Below are 9 crystals of space group P3m1 with their band gaps, as calculated in VASP 6.6.1 with HSE06. All geometries were relaxed with PBE+D3(BJ) beforehand. The mean atomic mass column is taken from the formula rather than from the calculations.

```json
[
  {"crystal": "Be2PI", "band gap (eV)": 2.3, "mean atomic mass (u)": 43.97},
  {"crystal": "Be2AsI", "band gap (eV)": 2.0, "mean atomic mass (u)": 54.96},
  {"crystal": "Zn2BrN", "band gap (eV)": 1.2, "mean atomic mass (u)": 56.17},
  {"crystal": "MgCdPI", "band gap (eV)": 1.2, "mean atomic mass (u)": 73.65},
  {"crystal": "Be2SbI", "band gap (eV)": 1.0, "mean atomic mass (u)": 66.67},
  {"crystal": "Mo3SnSe3S5", "band gap (eV)": 0.5, "mean atomic mass (u)": 66.98},
  {"crystal": "Be2BiI", "band gap (eV)": 0.3, "mean atomic mass (u)": 88.48},
  {"crystal": "Bi2SbS3", "band gap (eV)": 0.0, "mean atomic mass (u)": 105.98},
  {"crystal": "Ti3Se4S2", "band gap (eV)": 0.0, "mean atomic mass (u)": 58.18}
]
```

On the whole, the mean atomic mass and the band gap move in opposite directions: a higher mean atomic mass tends to come with a smaller band gap. MgCdPI and Ti3Se4S2 do not follow this. The mean atomic mass of MgCdPI is higher (73.65 u versus 58.18 u), but its band gap of 1.2 eV is larger than the 0.0 eV of Ti3Se4S2. The band gap decreases steadily as we step down the group: Be2PI 2.3 eV, Be2AsI 2.0 eV, Be2SbI 1.0 eV, Be2BiI 0.3 eV.